Sheets that contain bismuth, with calculated interlayer binding energy, electron affinity and mean nearest-neighbour distance

The following 7 sheets that contain bismuth were calculated with PBE+D3(BJ) in VASP 6.6.1, and the table reports their interlayer binding energy, electron affinity and mean nearest-neighbour distance.

```
crystal                                form  binding energy of the two layers (J/m²)  electron affinity (eV)  mean nearest-neighbour distance (Å)
BiSbTeSe2              parallel, Se over Te                                     0.42                     4.7                                 2.90
Bi2TeSe2            turned 180°, Se over Se                                     0.21                     4.7                                 2.94
Bi2S3                   parallel, S over Bi                                     0.31                     5.3                                 2.78
Bi2Se3              turned 180°, Se over Bi                                     0.37                     5.1                                 2.90
Bi2Te3              turned 180°, Te over Te                                     0.22                     4.3                                 3.09
MnBi2Te4      parallel, Te over a deeper Te                                     0.44                     4.1                                 2.97
BiSbTe3    turned 180°, Te over a deeper Te                                     0.42                     4.3                                 3.05
```

Of all entries, Bi2S3 shows the largest electron affinity (5.3 eV). At the other end stands MnBi2Te4, with 4.1 eV. The mean nearest-neighbour distances and electron affinities broadly run against each other: where the mean nearest-neighbour distance is larger, the electron affinity is mostly smaller. One departure concerns Bi2Te3 and MnBi2Te4. The mean nearest-neighbour distance is 3.09 Å for Bi2Te3 and 2.97 Å for MnBi2Te4, while the electron affinity is 4.3 eV and 4.1 eV respectively, so the electron affinity of Bi2Te3 is larger despite the larger mean nearest-neighbour distance.